## Films that contain tellurium and their electron affinity, ionisation energy and minimum direct gap

The electron affinity, ionisation energy and minimum direct gap of 9 films that contain tellurium were computed with LAK in VASP 6.6.1. The table collects the results. Structural relaxation had been done with PBE before these calculations.

| crystal | crystal structure | film | electron affinity (eV) | ionisation energy (eV) | minimum direct gap (eV) |
|---|---|---|---|---|---|
| Zn3Cd2TeSe4(100) | Imm2 | 8.5 Å | 3.832 | 5.82 | 1.988 |
| MgTe2(111) | Pa-3 | 12.3 Å | 4.798 | 5.80 | 1.020 |
| Cd2TeSe(11-20) | P3m1 | 11.3 Å | 3.984 | 5.72 | 1.735 |
| MgCdTe2(11-20) | R3m | 7.0 Å | 3.390 | 5.70 | 2.311 |
| CdTe(110) | zinc blende | 11.7 Å | 3.805 | 5.51 | 1.704 |
| CdPbTeSe(11-20) | R3m | 8.7 Å | 3.245 | 5.34 | 2.199 |
| CdHgTeS(11-20) | – | 8 Å, Te at the surface | 3.945 | 4.99 | 1.049 |
| SnPbTeSe(11-20) | R3m | 6.7 Å | 3.930 | 4.48 | 0.731 |
| SrTe(110) | rock salt | 11.9 Å | 2.467 | 4.26 | 1.792 |

At 2.311 eV, the minimum direct gap of MgCdTe2(11-20) is the largest in the set. The minimum direct gap of SnPbTeSe(11-20) is the smallest, at 0.731 eV. Where the electron affinity is larger, the minimum direct gap is usually smaller. Compare Cd2TeSe(11-20) and SnPbTeSe(11-20). The electron affinity is 3.984 eV for Cd2TeSe(11-20) and 3.930 eV for SnPbTeSe(11-20). The minimum direct gap of Cd2TeSe(11-20), 1.735 eV, is nevertheless larger than that of SnPbTeSe(11-20), 0.731 eV. Cd2TeSe(11-20) and SnPbTeSe(11-20) have nearly the same electron affinity, 3.984 eV and 3.930 eV. Their minimum direct gaps differ clearly, 1.735 eV against 0.731 eV. The mean minimum direct gap is 1.831 eV over the 6 crystals that contain cadmium and 1.181 eV over the remaining ones.